**Band gap and lattice parameter a of selected crystals of space group Cmmm that contain fluorine**

Using PBE within Quantum ESPRESSO 7.5, we calculated the band gap and lattice parameter a of 12 crystals of space group Cmmm that contain fluorine. The results are collected in the table.

\begin{tabular}{lrr}
\hline
crystal & band gap (eV) & a (Å) \\
\hline
LiNiF4 & 0.0 & 6.22 \\
MgCrF4 & 0.0 & 6.60 \\
NiCuF4 & 0.0 & 6.61 \\
FeCoF4 & 0.0 & 6.69 \\
MgZnF4 & 4.9 & 6.70 \\
MgPdF4 & 0.0 & 6.76 \\
CaMgF4 & 6.7 & 6.97 \\
MgHgF4 & 2.0 & 7.20 \\
NiAgF4 & 0.0 & 7.21 \\
Mg3PbF8 & 3.8 & 7.80 \\
Ca3PbF8 & 5.1 & 7.96 \\
Sr3PbF8 & 5.2 & 8.33 \\
\hline
\end{tabular}

With some exceptions, the crystals with a larger band gap also show a larger lattice parameter a. This tendency is not without exceptions. Although MgZnF4 has the larger band gap (4.9 eV against 0.0 eV for NiAgF4), its lattice parameter a of 6.70 Å is smaller than that of NiAgF4, 7.21 Å.